Table of isotopically pure lattice thermal conductivity at 300 K, lattice parameter a and longitudinal speed of sound for crystals with the zinc-blende structure

Listed below are the isotopically pure lattice thermal conductivity at 300 K, lattice parameter a and longitudinal speed of sound of 8 crystals with the zinc-blende structure. All values were calculated with PET-MAD-S 1.6 using UPET.

```
crystal	lattice thermal conductivity at 300 K, single isotopes (W/(m K))	a (Å)	longitudinal speed of sound (km/s)
SiC	530.1	4.358	11.61
MgO	124.9	4.567	8.22
SiGe	200.1	5.554	6.01
MgSe	29.7	5.955	4.65
InAs	24.3	6.103	3.95
ZnTe	30.2	6.110	3.77
CdTe	5.9	6.555	2.93
HgTe	1.5	6.579	2.51
```

The lattice parameter a and the longitudinal speed of sound give opposite orders for all crystals in the table. Replacing one element by the next in its group gives the series ZnTe 3.77 km/s, CdTe 2.93 km/s, HgTe 2.51 km/s. The longitudinal speed of sound decreases throughout. Crystals that contain tellurium, 3 in number, have a mean longitudinal speed of sound of 3.07 km/s. For the others the mean is 6.89 km/s.